Outward shift of the neighbours and maximum shift of a host atom of point defects in crystals that contain magnesium

Each row holds one of 12 point defects in crystals that contain magnesium, together with its outward shift of the neighbours and maximum shift of a host atom. The values come from r2SCAN calculations run in GPAW.

| crystal | crystal structure | defect | mean outward shift of neighbours (Å) | max. shift of a host atom (Å) |
|---|---|---|---|---|
| Mg8SiGe3 | Pm-3m | Si-on-Ge antisite, cell of 24 atoms | -0.01 | 0.01 |
| LiMgAs | half-Heusler | Mg-on-Li antisite, cell of 24 atoms | -0.01 | 0.06 |
| KMgF3 | cubic perovskite | K vacancy, cell of 39 atoms | 0.09 | 0.09 |
| MgGa3 | P6_3/mmc | Mg-on-Ga antisite, cell of 24 atoms | 0.03 | 0.13 |
| Mg2Ge | antifluorite | Mg vacancy, cell of 23 atoms | 0.04 | 0.13 |
| Mg3ZnSiGeO8 | P3m1 | O vacancy (site 3 of 4), cell of 27 atoms | -0.14 | 0.14 |
| MgSe | rock salt | Se vacancy, cell of 31 atoms | -0.09 | 0.15 |
| CaMg3H8 | Immm | H vacancy (next to 1 Ca, 1 H and 2 Mg), cell of 23 atoms | 0.02 | 0.18 |
| Li2MgPb | Heusler | Mg vacancy, cell of 31 atoms | -0.21 | 0.21 |
| MgZn4O5 | Cm | O vacancy (site 3 of 5), cell of 29 atoms | -0.21 | 0.22 |
| MgGeCS | Pmm2 | S vacancy, cell of 31 atoms | -0.06 | 0.22 |
| Mg2BeSeS2 | P3m1 | Be vacancy, cell of 23 atoms | 0.26 | 0.40 |

Knowing the maximum shift of a host atom of a crystal here says little about its outward shift of the neighbours. At the top end of the maximum shift of a host atom range stands the Be vacancy in Mg2BeSeS2 with 0.40 Å. The bottom end is the Si-on-Ge antisite in Mg8SiGe3 with 0.01 Å.